Crystals that contain ruthenium: density of states near the Fermi level, formation energy, volume per atom and density

We used VASP with PBEsol to calculate the density of states near the Fermi level, formation energy, volume per atom and density of 9 crystals that contain ruthenium. The table shows the values.

| crystal | structure | DOS within 0.2 eV of the Fermi level (states/eV per atom) | formation energy (eV/atom) | volume per atom (Å³) | density (g/cm³) |
|---|---|---|---|---|---|
| Al4Co2PtRu | Cmmm | 0.364 | -0.76 | 12.461 | 8.69 |
| LaMnRuSi2 | I-4m2 | 0.492 | -0.73 | 17.041 | 6.84 |
| Ru2P | P-62m | 0.925 | -0.41 | 12.970 | 9.95 |
| Al6Ni2Ru | P-3m1 | 0.494 | -0.38 | 15.429 | 4.55 |
| Ta2Co3RhRu2 | C2/m | 1.001 | -0.24 | 13.070 | 13.40 |
| TiAlRu6 | Pmm2 | 0.960 | -0.17 | 13.638 | 10.37 |
| ZrRuBi | P-62m | 0.674 | -0.14 | 19.675 | 11.29 |
| Ga3Ru2 | P6_3/mmc | 0.492 | -0.04 | 15.337 | 8.91 |
| Ta4Al3Ru | Im-3m | 0.925 | 0.03 | 16.037 | 11.72 |

The density tends to be higher in crystals whose density of states near the Fermi level is higher. Al6Ni2Ru and Al4Co2PtRu go against this tendency. The density of states near the Fermi level of Al6Ni2Ru is higher (0.494 states/eV per atom against 0.364 states/eV per atom), yet its density is lower (4.55 g/cm³ against 8.69 g/cm³).